Calculated minimum direct gaps of crystals of two elements

For this numerical experiment the minimum direct gaps of 9 crystals of two elements were calculated with HSE06, using Quantum ESPRESSO 7.5, and the results are collected in the following table. The geometries entering the calculations had been obtained earlier by relaxation with r2SCAN. Unlike the other columns, the mean atomic mass was not calculated but derived from the formula of each crystal.

| crystal | minimum direct gap (eV) | mean atomic mass (u) |
|---|---|---|
| LiO (P6_3/mmc) | 4.3 | 11 |
| SrO2 (I4/mmm) | 4.7 | 40 |
| YN (P6_3/mmc) | 2.0 | 51 |
| BeO (zinc blende) | 9.5 | 13 |
| TiO2 (I4_1/amd) | 4.0 | 27 |
| BaO2 (I4/mmm) | 3.7 | 56 |
| BaO (rock salt) | 3.2 | 77 |
| BaO (P4_2/mnm) | 3.1 | 77 |
| LiBr (rock salt) | 6.1 | 43 |

A general tendency emerges from the data, in that a smaller minimum direct gap is usually found in crystals with a higher mean atomic mass. One pair that departs from this trend is BaO (rock salt) and YN. Although the mean atomic mass of BaO (rock salt) is higher (77 u compared with 51 u), its minimum direct gap of 3.2 eV is larger than the 2.0 eV found for YN. The minimum direct gap spans a range from 2.0 eV for YN up to 9.5 eV for BeO.